Calculations with mBJ, carried out in VASP 6.6.1, gave the effective hole mass, band gap and effective electron mass of 13 crystals that contain germanium shown in the table. Prior to these calculations, the structures were relaxed with r2SCAN.

<table>
<tr><th>crystal</th><th>hole mass (mₑ)</th><th>band gap (eV)</th><th>electron mass (mₑ)</th></tr>
<tr><td>Ru2Ge3 (P-4c2)</td><td>0.26</td><td>0.33</td><td>1.9</td></tr>
<tr><td>Si10GeSn5 (P2)</td><td>0.19</td><td>0.48</td><td>0.3</td></tr>
<tr><td>Si5Ge3Sn2 (Cm)</td><td>0.19</td><td>0.61</td><td>0.3</td></tr>
<tr><td>Si5Ge2PbC4 (R3)</td><td>0.44</td><td>0.64</td><td>0.6</td></tr>
<tr><td>MgZnGeS4 (Imma)</td><td>1.43</td><td>0.90</td><td>0.5</td></tr>
<tr><td>MnGeO3 (R3c)</td><td>4.82</td><td>1.50</td><td>0.3</td></tr>
<tr><td>MgAg2GeSe4 (I-4)</td><td>0.70</td><td>1.54</td><td>0.2</td></tr>
<tr><td>Si7GeC8 (F-43m)</td><td>0.50</td><td>2.36</td><td>0.3</td></tr>
<tr><td>ZrGeO4 (Cmmm)</td><td>1.98</td><td>2.88</td><td>0.5</td></tr>
<tr><td>ZnGeN2 (Pna2_1)</td><td>0.64</td><td>2.96</td><td>0.2</td></tr>
<tr><td>SiGe2SnO8 (Cmmm)</td><td>1.76</td><td>3.62</td><td>0.3</td></tr>
<tr><td>Li8GeSnO8 (Amm2)</td><td>1.92</td><td>5.19</td><td>0.8</td></tr>
<tr><td>SiGe2SnO8 (C2)</td><td>4.34</td><td>5.20</td><td>0.8</td></tr>
</table>

Averaged over the 5 crystals that contain oxygen, the effective hole mass was 2.96 mₑ, whereas the average over the rest was 0.54 mₑ. The band gap tended to be larger where the effective hole mass was larger, with some exceptions. For MnGeO3 and ZnGeN2, the relation was reversed: MnGeO3 had the larger effective hole mass (4.82 mₑ, compared with 0.64 mₑ), yet its band gap (1.50 eV) was smaller than that of ZnGeN2 (2.96 eV).